This table collects calculated lattice parameter a and bulk modulus for 13 crystals with the antifluorite structure. All values come from r2SCAN calculations carried out in the unnamed plane-wave code.

```
crystal,a (Å),bulk modulus (GPa)
Cd2Ge,6.530,55.8
Mg2Ge,6.367,55.7
Ni2Si,5.263,185.1
Zn2Ge,5.962,74.1
In2Pt,6.404,107.6
Mg2Sn,6.761,46.0
K2O,6.364,32.5
In2Cd,6.872,41.2
Ir2Sb,6.020,218.2
Pd2Si,5.685,174.6
Be2C,4.321,207.0
Pt2Si,5.697,230.1
Mg2Si,6.338,58.2
```

- The lattice parameter a ranges from 4.321 Å for Be2C to 6.872 Å for In2Cd.
- The bulk modulus and the lattice parameter a broadly move in opposite directions: where the former is higher, the latter is usually smaller.
- The tendency does not hold for Cd2Ge and K2O. With a bulk modulus of 55.8 GPa, Cd2Ge exceeds K2O (32.5 GPa), while its lattice parameter a of 6.530 Å is larger than the 6.364 Å of K2O.
- Descending a group in one element gives the series Ni2Si 5.263 Å, Pd2Si 5.685 Å, Pt2Si 5.697 Å, and the lattice parameter a rises at every step.